### Calculated transverse speed of sound, longitudinal speed of sound and mean nearest-neighbour distance of crystals of space group C2/m

The following entries cover 17 crystals of space group C2/m. Their transverse speed of sound, longitudinal speed of sound and mean nearest-neighbour distance are calculated values, obtained with SevenNet-l3i5 in SevenNet.

```
crystal,transverse speed of sound (km/s),longitudinal speed of sound (km/s),mean nearest-neighbour distance (Å)
Cu2PdPt,2.1,4.4,2.650
Co2Rh3Ru,2.4,5.2,2.589
Sc5Al2As7,2.7,5.2,2.672
Hf3As2,2.0,4.1,2.693
Ta6Nb,1.1,3.8,2.869
Y6AlGaN8,3.6,6.9,2.344
Nb2As3,2.4,4.6,2.597
Hf4ZnPt,1.5,3.5,2.897
Ca2SnTeO6,3.3,6.4,2.154
MnFe6,3.3,7.1,2.414
CaMnTe2,1.9,3.5,3.026
Rb6Br5Cl,1.4,2.5,3.578
Mg4ZrHfO8,3.5,6.6,2.055
Ag3Au5Sn8,1.2,2.9,2.871
Sr2RuSnO6,2.8,6.0,2.127
LiCuO2,2.9,5.6,1.923
ZnSnO3,2.4,4.6,2.006
```

No crystal in the table exceeds the longitudinal speed of sound of MnFe6, which is 7.1 km/s, and none falls below that of Rb6Br5Cl, which is 2.5 km/s. As a rule, though not without exceptions, the crystals whose longitudinal speed of sound is higher also have the higher transverse speed of sound. Compared with Rb6Br5Cl, Ta6Nb has the higher longitudinal speed of sound (3.8 km/s against 2.5 km/s) and yet the lower transverse speed of sound (1.1 km/s against 1.4 km/s).